## Table of electron affinity and mean nearest-neighbour distance for films that contain magnesium

Below are the electron affinity and mean nearest-neighbour distance of 11 films that contain magnesium. The values come from PBEsol calculations done in VASP 6.6.1, not from measurement.

```
crystal            crystal structure                     film  electron affinity (eV)  mean nearest-neighbour distance (Å)
Cs2MgCdBr6(10-10)              P-3m1                   19.7 Å                    2.52                               2.8872
MgCuO2(100)                   Pmn2_1                    6.6 Å                    5.24                               1.8367
MgZn2CdO4(010)                    Cm                    6.7 Å                    4.37                               1.9382
MgTe(10-10)                 wurtzite                   11.9 Å                    3.45                               2.7396
MgZn2S3(100)                   I-4m2                    3.8 Å                    3.32                               2.2613
MgZn2Se3(11-20)                 P3m1                    4.1 Å                    3.44                               2.3881
Mg2TiSiO6(100)                     –  10 Å, Ti at the surface                    3.85                               1.8230
Na2Mg2SbAs(110)                 Pmma                    9.0 Å                    3.17                               2.7793
MgZn3O4(010)                      Cm                    6.5 Å                    4.14                               1.9050
Mg2Cd3O5(001)                      –  12 Å, Mg at the surface                    4.44                               2.1965
Mg3Zn2O5(100)                   C2/m                    4.3 Å                    4.08                               1.8856
```

As a rule, the electron affinity tends to be smaller where the mean nearest-neighbour distance is larger. An example that does not fit is Mg2Cd3O5(001), whose mean nearest-neighbour distance (2.1965 Å) is larger than that of Mg2TiSiO6(100) (1.8230 Å), although its electron affinity (4.44 eV) is larger than that of Mg2TiSiO6(100) (3.85 eV). Of all entries, MgCuO2(100) has the largest electron affinity (5.24 eV), while Cs2MgCdBr6(10-10) has the smallest (2.52 eV).